The table lists 9 films with (100) faces. For each, it gives the minimum direct gap, ionisation energy and electron affinity. The values were calculated with PBE+D3(BJ) in GPAW. Before these calculations, the structures were relaxed with PBE.

```
crystal         crystal structure    film  minimum direct gap (eV)  ionisation energy (eV)  electron affinity (eV)
Li2AgSb(100)                 Cmcm  12.1 Å                      0.4                     3.3                    2.89
In3Sb2P(100)                I-4m2   6.8 Å                      0.5                     4.5                    4.26
BiSbSe3(100)                 Pnma  11.6 Å                      1.1                     5.1                    4.15
Al3AsN2(100)                 Imm2   4.9 Å                      1.2                     5.0                    4.10
SnO2(100)                  rutile   9.7 Å                      1.3                     7.8                    6.46
Ga2SbP(100)                Pmn2_1   4.1 Å                      1.6                     5.4                    3.72
MgZn2SeS2(100)              I-4m2   8.0 Å                      2.3                     6.0                    3.73
BAsO4(100)                    I-4   4.6 Å                      2.8                     6.4                    3.63
AlGaO3(100)                  C2/m   5.9 Å                      3.0                     6.8                    3.85
```

A larger minimum direct gap generally went with a higher ionisation energy. This was a tendency, not a strict rule. The tendency failed for MgZn2SeS2(100) and SnO2(100). MgZn2SeS2(100) had a larger minimum direct gap (2.3 eV against 1.3 eV). But its ionisation energy of 6.0 eV was lower than the 7.8 eV of SnO2(100). The mean ionisation energy was 7.0 eV for the 3 crystals that contain oxygen. It was 4.9 eV for all other crystals.